The table lists the band gaps of 16 crystals of three elements, calculated with PBEsol in GPAW. The structures used here come from an earlier relaxation with r2SCAN. The mean atomic mass is not a result of the calculations. It follows directly from the chemical formula.

| crystal | band gap (eV) | mean atomic mass (u) |
|---|---|---|
| AlPO4 (I-4) | 6.19 | 20.33 |
| ZrGeO4 (P4/nbm) | 3.37 | 37.98 |
| PbZrO3 (Pnma) | 2.54 | 69.28 |
| ZnGa2S4 (I-4) | 2.32 | 47.58 |
| Na3AsS4 (I-42m) | 2.16 | 34.02 |
| Si3Ge3N8 (Imm2) | 2.12 | 29.59 |
| ScNbO4 (P-4m2) | 1.82 | 33.64 |
| GaAlP2 (R3m) | 1.50 | 39.66 |
| BeCd2Se3 (Cc) | 1.17 | 78.46 |
| CsAuBr3 (I4/mmm) | 0.61 | 113.92 |
| TaNb5P6 (Cm) | 0.00 | 69.28 |
| InAu2Sb3 (Imm2) | 0.00 | 145.67 |
| CaSn2Sb2 (P-3m1) | 0.00 | 104.20 |
| Cu2SbBr (R-3m) | 0.00 | 82.19 |
| AlWB (Cmcm) | 0.00 | 73.88 |
| Ga3PN2 (P3m1) | 0.00 | 44.69 |

There is a general trend in the table. When the mean atomic mass is higher, the band gap is in most cases smaller. An exception can be seen in BeCd2Se3 and Ga3PN2. With a mean atomic mass of 78.46 u against 44.69 u, BeCd2Se3 has the higher mean atomic mass, and still its band gap is larger: 1.17 eV against 0.00 eV for Ga3PN2. A mean band gap of 3.48 eV is found for the 4 crystals that contain oxygen, against 0.82 eV for the remaining ones. PBEsol usually underestimates band gaps compared with measurement.